In this example we look at 12 crystals that contain strontium. For each of them the table gives the mean nearest-neighbour distance and density, all calculated with N12 using VASP.

| crystal | structure | mean nearest-neighbour distance (Å) | density (g/cm³) |
|---|---|---|---|
| SrMnBi2 | I4/mmm | 3.04 | 8.38 |
| SrPdTe | I4_1md | 2.88 | 6.74 |
| SrPdGe3 | I4mm | 2.65 | 6.83 |
| Sr2ZnBiP | P2_1/m | 2.62 | 5.29 |
| SrRhGe3 | I4mm | 2.59 | 6.97 |
| SrIrGe3 | I4mm | 2.59 | 8.45 |
| SrO | rock salt | 2.56 | 5.11 |
| SrNiGe3 | I4mm | 2.51 | 6.61 |
| SrO | P6_3/mmc | 2.45 | 4.33 |
| SrO | zinc blende | 2.40 | 4.04 |
| BaSrTi2O6 | R3m | 2.03 | 5.64 |
| SrRu2O6 | P-31m | 1.99 | 5.27 |

Of all the crystals listed, SrIrGe3 has the highest density (8.45 g/cm³) and SrO (zinc blende) the lowest (4.04 g/cm³). As a rule of thumb for this table, a higher density mostly comes with a larger mean nearest-neighbour distance, even if not every pair of crystals follows it.

Not every pair follows the trend, however. SrIrGe3 has a higher density than SrPdTe, with 8.45 g/cm³ compared with 6.74 g/cm³, but its mean nearest-neighbour distance of 2.59 Å is smaller than the 2.88 Å of SrPdTe. We see the same kind of exception when we compare BaSrTi2O6 with SrO (rock salt). The density of BaSrTi2O6 is higher, 5.64 g/cm³ rather than 5.11 g/cm³, but its mean nearest-neighbour distance is smaller, with 2.03 Å for BaSrTi2O6 and 2.56 Å for SrO (rock salt). Averaged over the 5 crystals that contain oxygen, the density is 4.88 g/cm³. For all the other crystals, the average is 7.04 g/cm³. Looking only at the density, we could hardly tell Sr2ZnBiP (5.29 g/cm³) from SrRu2O6 (5.27 g/cm³). Their mean nearest-neighbour distance, on the other hand, is clearly different, with 2.62 Å and 1.99 Å.